**Minimum direct gaps in crystals that contain oxygen**

Here we compare 13 crystals that contain oxygen. We calculate their minimum direct gaps with revTPSS, using VASP 6.6.1. PBE supplies the relaxed structures on which these calculations rest. The formula fixes the mean atomic mass, so no calculation enters it.

```
crystal	mean atomic mass (u)	minimum direct gap (eV)
CdSn2O5 (Cmcm)	53.7	0.6
W2MoO9 (Cmmm)	50.6	0.9
WPb2O5 (Pnma)	84.8	1.7
ZrTiPb2O6 (P4/mmm)	64.9	1.7
ZrTi3O8 (P-4m2)	30.2	2.3
ZrTi3O8 (C222)	30.2	2.3
Sr2WO5 (Pnma)	54.9	2.8
Ba2TiSnO6 (Fm-3m)	53.7	2.8
Ta2O5 (Pmmn)	63.1	3.0
Sc2ZnO4 (spinel)	31.3	3.0
SnSiO4 (P2_1)	35.1	3.3
Sb2O3 (Fdd2)	58.3	3.7
ZrCdB2O6 (R-3)	32.1	4.4
```

The minimum direct gap ranges from 0.6 eV for CdSn2O5 to 4.4 eV for ZrCdB2O6. Here the mean atomic mass gives no clear guide to the minimum direct gap.

Calculations of this kind do not tell us whether all of these crystals can be made. Some of them exist only on paper.